Table of outward shift of the neighbours and gap between filled and empty levels for point defects in crystals that contain tungsten

The 10 point defects in crystals that contain tungsten in the table come with their outward shift of the neighbours and gap between filled and empty levels. These are r2SCAN results from VASP 6.6.1.

| crystal | crystal structure | defect | mean outward shift of neighbours (Å) | gap between filled and empty levels (eV) |
|---|---|---|---|---|
| HfWO5 | C2/m | O vacancy (next to 2 Hf and 1 W), cell of 27 atoms | 0.04 | 0.6 |
| W2MoS6 | – | Mo vacancy, sheet, cell of 35 atoms | 0.07 | 0.4 |
| SrWO4 | I4_1/a | W vacancy, cell of 23 atoms | −0.49 | 2.0 |
| WTeSe | – | Te vacancy, sheet, cell of 35 atoms | −0.11 | 1.2 |
| W2MoSi6 | C222 | W-on-Si antisite (next to 3 Mo, 5 Si and 2 W), cell of 36 atoms | 0.02 | 0.0 |
| Ba2SrWO6 | R-3 | Ba vacancy, cell of 29 atoms | 0.18 | 0.2 |
| NaLaW2O8 | I-4 | W vacancy (site 1 of 2), cell of 23 atoms | −0.40 | 0.8 |
| WMoO6 | P4/n | Mo-on-W antisite, cell of 32 atoms | −0.01 | 1.0 |
| WTeS | – | S-on-Te antisite, sheet, cell of 36 atoms | −0.02 | 1.2 |
| WO3 | ReO3 type | W vacancy, cell of 31 atoms | 0.01 | 0.0 |

A larger outward shift of the neighbours mostly goes with a smaller gap between filled and empty levels here. The Mo vacancy in W2MoS6 and the W vacancy in WO3 go against this tendency. The Mo vacancy in W2MoS6 has the larger outward shift of the neighbours (0.07 Å against 0.01 Å), but its gap between filled and empty levels is larger (0.4 eV against 0.0 eV). The outward shift of the neighbours ranges from −0.49 Å for the W vacancy in SrWO4 to 0.18 Å for the Ba vacancy in Ba2SrWO6.